The table lists the bulk modulus and formation energy of 7 crystals that contain magnesium, calculated with SevenNet-0 in SevenNet. Unlike the other columns, the mean atomic mass comes from the formula alone and was not calculated.

```
crystal      structure  mean atomic mass (u)  bulk modulus (GPa)  formation energy (eV/atom)
Mg3Bi2           Pn-3m                  98.2                  24                     -0.1074
MgScB4            Pmmm                  18.8                 137                     -0.5392
Mg3ZnSe4          Cmmm                  56.8                  68                     -1.0097
Mg3TeS2           P3m1                  44.1                  43                     -1.1934
MgGeO3            Pnma                  29.0                 186                     -2.0698
MgZnAl3GaO8        R3m                  26.3                 178                     -2.6237
MgAl2O4            R3m                  20.3                 177                     -2.9654
```

No crystal in the table has a bulk modulus above that of MgGeO3, which is 186 GPa, and none has one below that of Mg3Bi2, which is 24 GPa. There is a general trend in the table. When the formation energy is higher, the bulk modulus is in most cases lower.

Compare MgScB4 with Mg3TeS2: the formation energy is higher for MgScB4 (-0.5392 eV/atom) than for Mg3TeS2 (-1.1934 eV/atom), while the bulk modulus of MgScB4 (137 GPa) is higher than that of Mg3TeS2 (43 GPa). This is an exception to the tendency. A mean bulk modulus of 180 GPa is found for the 3 crystals that contain oxygen, against 68 GPa for the remaining ones.